# Band gap and maximum atomic spin moment of crystals of space group R-3

The following table collects calculated band gap and maximum atomic spin moment for 7 crystals of space group R-3. We obtain them with PBE+U in SIESTA 5.4.2. The crystal structures come from an earlier relaxation with PBE. The calculations do not produce the mean atomic mass. It follows from the formula.

```
crystal,band gap (eV),mean atomic mass (u),max. spin moment of an atom (μB)
TiCoO3,2.0,30.96,2.66
Ca2LaFeO6,0.8,37.09,3.15
TiMnO3,2.5,30.16,4.49
MnGeO3,1.9,35.11,4.56
ZrMnO3,3.4,38.83,4.58
HfMnO3,3.7,56.29,4.60
MnSnO3,1.0,44.33,4.60
```

The series TiMnO3 4.49 μB, ZrMnO3 4.58 μB, HfMnO3 4.60 μB replaces one element by heavier members of its group, and the maximum atomic spin moment rises at every step. In most cases, a crystal with a higher mean atomic mass also shows a larger maximum atomic spin moment. The tendency does not hold for TiCoO3 and TiMnO3. Although TiCoO3 has a higher mean atomic mass (30.96 u against 30.16 u), its maximum atomic spin moment is smaller than that of TiMnO3 (2.66 μB against 4.49 μB).